# Calculated elastic constant C44, shear modulus and formation energy for crystals of space group P-43m

Below are the elastic constant C44, shear modulus and formation energy for 11 crystals of space group P-43m, calculated with MACE-MPA-0 as implemented in MACE.

```
crystal     C44 (GPa)  shear modulus (GPa)  formation energy (eV/atom)
Na3CuBr4            3                 2.14                       -1.31
Na3TaS4             2                 2.63                       -1.08
Y2Mg3Bi4            2                 4.44                       -0.28
W4GeC3              5                10.47                        0.65
NbAg3S4             7                10.92                       -0.48
Cu3Sb2P4           18                16.33                        0.29
Ga3In5Pd4          19                16.58                       -0.39
Al4Sb3P            37                28.82                       -0.24
Mg4ReN4            17                33.50                       -0.12
Y3ScNi4Sb4         53                57.17                       -0.89
Mg4VN4             71                78.36                       -0.45
```

As a rough rule in this table, the elastic constant C44 is higher for crystals whose shear modulus is higher, although not every pair follows it. One pair that goes against the trend is Mg4ReN4 and Ga3In5Pd4. The shear modulus is 33.50 GPa for Mg4ReN4 and 16.58 GPa for Ga3In5Pd4, while the elastic constant C44 is 17 GPa and 19 GPa, so the elastic constant C44 of Mg4ReN4 is lower despite its higher shear modulus. Mg4VN4 has the highest shear modulus in the table at 78.36 GPa, while Na3CuBr4 has the lowest at 2.14 GPa.